The table below lists the change in volume per atom and distance to the site's neighbours of 13 tungsten-doped crystals. All values were calculated with r2SCAN+D3(BJ) in the unnamed code.

| crystal | crystal structure | defect | change in volume (%) | mean distance to neighbours (Å) |
|---|---|---|---|---|
| ZrHfC | Pmn2_1 | W-doped, cell of 24 atoms | -1.95 | 2.1449 |
| NbS3 | P-1 | W-doped, cell of 32 atoms | -1.53 | 2.5160 |
| InAs | zinc blende | W-doped, cell of 32 atoms | -0.84 | 2.4454 |
| BaTiO3 | P4mm | W-doped, cell of 40 atoms | -0.50 | 1.9474 |
| TiNb2PtS8 | P3m1 | W-doped, cell of 48 atoms | -0.44 | 2.4411 |
| Hf5NbC6 | P-3m1 | W-doped, cell of 48 atoms | -0.43 | 2.2298 |
| Nb6AsP5 | C2 | W-doped, cell of 60 atoms | -0.42 | 2.5059 |
| TaTe4 | P4/mcc | W-doped, cell of 40 atoms | -0.23 | 2.8435 |
| Mo4Se5S3 | Cm | W-doped, cell of 24 atoms | 0.10 | 2.4974 |
| ZnS | P6_3mc | W-doped, cell of 48 atoms | 0.32 | 2.3292 |
| GaP | zinc blende | W-doped, cell of 32 atoms | 0.35 | 2.3365 |
| Sr2TiO4 | I4/mmm | W-doped, cell of 63 atoms | 0.70 | 1.9396 |
| Cu2ZnSnS4 | I-42m | W-doped, cell of 32 atoms | 2.68 | 2.2841 |

Knowing the change in volume per atom of a crystal in this set tells one little about its distance to the site's neighbours. The distance to the site's neighbours is largest for W-doped TaTe4 (2.8435 Å) and smallest for W-doped Sr2TiO4 (1.9396 Å). The 3 crystals that contain titanium have a mean distance to the site's neighbours of 2.1094 Å, compared with 2.4133 Å for the remaining crystals.